# Data brief on crystals that contain carbon: density and volume per atom

I ran PBEsol+D3(BJ)+ATM calculations in GPAW on 9 crystals that contain carbon, and the table below collects their density and volume per atom. Mean atomic masses come from the chemical formulas and are not part of the computed results.

```
crystal,mean atomic mass (u),density (g/cm³),volume per atom (Å³)
CaC2 (I4/mmm),21.37,2.36,15.02
SiC (wurtzite),20.05,3.25,10.25
TiC (rock salt),29.94,5.11,9.73
ZrC (rock salt),51.62,6.89,12.44
ZrC (NiAs type),51.62,6.89,12.44
HfC (rock salt),95.25,13.08,12.09
HfC (NiAs type),95.25,13.10,12.07
Ta2CN (P4/mmm),96.98,15.28,10.54
WC (WC type),97.93,16.04,10.14
```

- The density is highest for WC and lowest for CaC2, at 16.04 g/cm³ and 2.36 g/cm³ respectively.
- As a rule, the mean atomic mass is higher where the density is higher, with some exceptions.
- I note an exception in SiC and CaC2. The density is 3.25 g/cm³ for SiC and 2.36 g/cm³ for CaC2, and the mean atomic mass is 20.05 u and 21.37 u, so the mean atomic mass of SiC is lower.
- Why is CaC2 less dense than SiC when its atoms are heavier? Its volume per atom is 15.02 Å³, against 10.25 Å³ for SiC, and that larger volume is enough to outweigh the higher mass.
- I see a steady rise of the density in the series TiC 5.11 g/cm³, ZrC (rock salt) 6.89 g/cm³, HfC (rock salt) 13.08 g/cm³, where one element moves down its group.